## Crystals that contain tin: formation energy and volume per atom

The table below holds 8 crystals that contain tin. Its columns give the formation energy and volume per atom. The values come from calculations with SevenNet-l3i5 in SevenNet. Note the difference in origin: the mean atomic mass is set by the formula, while the other values are calculated.

| crystal | structure | formation energy (eV/atom) | volume per atom (Å³) | mean atomic mass (u) |
|---|---|---|---|---|
| Ba3HfSn2O9 | P-3m1 | -2.599 | 14.72 | 64.8 |
| Si3SnO8 | Imm2 | -2.248 | 9.12 | 27.6 |
| Sc2CdSnO6 | P-6m2 | -2.212 | 13.61 | 41.7 |
| Hf2SnPb3O9 | P4/mmm | -2.155 | 14.24 | 82.8 |
| HfSn3O8 | P2/m | -2.116 | 12.66 | 55.2 |
| MgSnO2 | P4_2mc | -1.775 | 18.66 | 43.8 |
| GeSnO4 | Cmmm | -1.577 | 11.15 | 42.6 |
| ZrSnTe4 | P-4m2 | -0.386 | 32.49 | 120.1 |

The range of the volume per atom runs from 9.12 Å³ for Si3SnO8 to 32.49 Å³ for ZrSnTe4. The mean atomic mass and the volume per atom tend to go together. A higher mean atomic mass mostly comes with a larger volume per atom. Hf2SnPb3O9 and MgSnO2 do not fit the tendency. Hf2SnPb3O9 has a higher mean atomic mass (82.8 u, against 43.8 u for MgSnO2). Its volume per atom is smaller all the same (14.24 Å³, against 18.66 Å³).